The table below lists minimum optical phonon frequency and mean nearest-neighbour distance for 11 crystals of three elements, calculated with PET-OMat-S in UPET 0.3.1.

| crystal | structure | min. optical phonon at Γ (cm⁻¹) | mean nearest-neighbour distance (Å) |
|---|---|---|---|
| TaRu2W | Pmmm | 62.80 | 2.7457 |
| Ca2SiO4 | I4/mmm | 193.97 | 1.9588 |
| Ta2NbC3 | P-6m2 | 80.18 | 2.1454 |
| Hf4CN2 | I4/mmm | 123.45 | 2.2418 |
| NaTiS2 | R-3m | 145.84 | 2.5820 |
| SrV2C2 | P4mm | 66.52 | 2.1149 |
| CaAuAs | P6_3/mmc | -27.08 | 2.8009 |
| Ni9PtRu2 | P4/mmm | 90.07 | 2.5269 |
| Sc2AlN3 | Cmcm | -58.12 | 2.0974 |
| Hf3VB4 | Pm | 135.35 | 2.1231 |
| CoNiCu | C2/m | 105.90 | 2.4364 |

Mean nearest-neighbour distance is largest for CaAuAs (2.8009 Å) and smallest for Ca2SiO4 (1.9588 Å). Minimum optical phonon frequency does not follow mean nearest-neighbour distance in any clear way across this table. The table lists imaginary phonon frequencies as negative values. Any such value indicates that the structure, as given, is not stable.